## Calculated Poisson's ratio, bulk modulus and longitudinal speed of sound of crystals of four elements

The table below lists the calculated Poisson's ratio, bulk modulus and longitudinal speed of sound of 18 crystals of four elements. All values were obtained with PBEsol in VASP.

\begin{tabular}{lrrr}
\hline
crystal & Poisson's ratio & bulk modulus (GPa) & longitudinal speed of sound (km/s) \\
\hline
Cd2HgTe2S (P3m1) & 0.36 & 45.62 & 3.18 \\
In2Ag2TeSe3 (C2) & 0.37 & 50.97 & 3.45 \\
Cd4TeSeS2 (Pm) & 0.37 & 52.21 & 3.67 \\
In4SbAs2P (I-42m) & 0.29 & 54.32 & 4.03 \\
ZnCdHgSe3 (P3m1) & 0.36 & 54.61 & 3.47 \\
Ga2In2SbAs3 (R3m) & 0.28 & 56.79 & 4.17 \\
AlIn4As3P2 (C2) & 0.29 & 64.67 & 4.62 \\
Mg2Ag2SbAs (P-4m2) & 0.40 & 71.02 & 3.89 \\
Al4GaAs3P2 (I-4m2) & 0.27 & 77.29 & 6.17 \\
Ga4AsPN2 (P-42m) & 0.28 & 111.28 & 5.93 \\
NaLiAl2O4 (C2/m) & 0.21 & 143.85 & 8.97 \\
ZnGa4CdO8 (F-43m) & 0.34 & 178.10 & 6.47 \\
AlGaIn2O6 (P-6m2) & 0.31 & 191.68 & 6.97 \\
Sc2AlIn3N6 (C2/m) & 0.26 & 199.02 & 7.31 \\
YAl2InN4 (C2/m) & 0.25 & 202.82 & 7.79 \\
Al3PtRhIr (P4mm) & 0.32 & 219.22 & 5.40 \\
SiGe2SnO8 (Imm2) & 0.27 & 229.67 & 8.11 \\
Hf2TiCN2 (P3m1) & 0.22 & 269.06 & 6.78 \\
\hline
\end{tabular}

The bulk modulus and the longitudinal speed of sound largely move together, so a higher bulk modulus mostly comes with a higher longitudinal speed of sound. Compare Al3PtRhIr with NaLiAl2O4. The bulk modulus is higher for Al3PtRhIr (219.22 GPa against 143.85 GPa), but the longitudinal speed of sound of Al3PtRhIr is lower (5.40 km/s against 8.97 km/s). Hf2TiCN2 and YAl2InN4 likewise do not follow the pattern: with a bulk modulus of 269.06 GPa, Hf2TiCN2 lies above YAl2InN4 at 202.82 GPa, but the longitudinal speed of sound of Hf2TiCN2, 6.78 km/s, is lower than the 7.79 km/s found for YAl2InN4.